I calculated the band gaps of 9 crystals that contain zirconium with LDA, using PySCF 2.15.1, and the table lists the results. Before these calculations I relaxed the crystal structures with a different method, PBE+D3(BJ). The column of mean atomic mass needs no calculation, since the formula fixes it.

```
crystal,structure,mean atomic mass (u),band gap (eV)
Zr2Pt3Se8S2,P-3m1,97.6,0.00
ZrSnS4,P2/m,56.4,0.00
ZrTe2,CdI2 type,115.5,0.00
ZrSe2,P6_3/mmc,83.1,0.00
ZrS2,CdI2 type,51.8,0.51
ZrAsBr,P3m1,82.0,1.27
ZrHfBr8,P2,90.9,2.66
ZrMo2O8,P-3m1,37.4,2.97
ZrMoTeO8,P3m1,40.3,3.11
```

On the whole, the mean atomic mass is lower where the band gap is larger. Compare ZrHfBr8 and ZrSnS4. Although the band gap of ZrHfBr8 (2.66 eV) is larger than that of ZrSnS4 (0.00 eV), the mean atomic mass of ZrHfBr8 (90.9 u) is higher than that of ZrSnS4 (56.4 u). Averaged over the 3 crystals that contain sulfur, the band gap comes to 0.17 eV, against 1.67 eV for the rest.